# Distance to the site's neighbours, density of states near the Fermi level and change in volume per atom for a set of point defects in crystals that contain silicon

Calculations with PBEsol in VASP 6.6.1 gave the distance to the site's neighbours, density of states near the Fermi level and change in volume per atom of 10 point defects in crystals that contain silicon, which are collected in this table.

| crystal | crystal structure | defect | mean distance to neighbours (Å) | DOS within 0.4 eV of the Fermi level (states/eV per atom) | change in volume (%) |
|---|---|---|---|---|---|
| TaSiC2 | P6_3mc | 25% Sb | 2.4243 | 0.26 | 8.7 |
| TiSi2 | Cmcm | 12.5% Sb | 2.8701 | 0.44 | 7.0 |
| NiPtSi | P-62m | In-doped, cell of 27 atoms | 2.6869 | 0.38 | 2.5 |
| Si2GeC | P3m1 | 25% B | 2.0218 | 0.17 | 2.4 |
| TiNiSi4 | P4/mmm | Pt-doped, cell of 24 atoms | 2.4579 | 0.33 | 2.3 |
| CoNiSi4 | Pmmn | Cu-doped, cell of 24 atoms | 2.3719 | 0.20 | 1.8 |
| Ti8Si7Ge | Fmmm | As-doped, cell of 32 atoms | 2.7990 | 0.60 | 1.8 |
| Ti3TaSi3Ge | Pmm2 | 8.33% Zr, −1.2% biaxial strain in the (001) plane | 2.8254 | 0.58 | 0.7 |
| TaW3Si8 | Cmmm | Al-doped, cell of 36 atoms | 2.6511 | 0.25 | 0.5 |
| AlIr2Si2 | P-3m1 | 25% Cu | 2.5342 | 0.29 | -0.4 |

The distance to the site's neighbours tended to follow the density of states near the Fermi level. Crystals whose density of states near the Fermi level was higher generally showed a larger distance to the site's neighbours. One counterexample was Pt-doped TiNiSi4, whose density of states near the Fermi level of 0.33 states/eV per atom was higher than that of Al-doped TaW3Si8, at 0.25 states/eV per atom. Its distance to the site's neighbours, 2.4579 Å, was nevertheless smaller than the 2.6511 Å found for Al-doped TaW3Si8.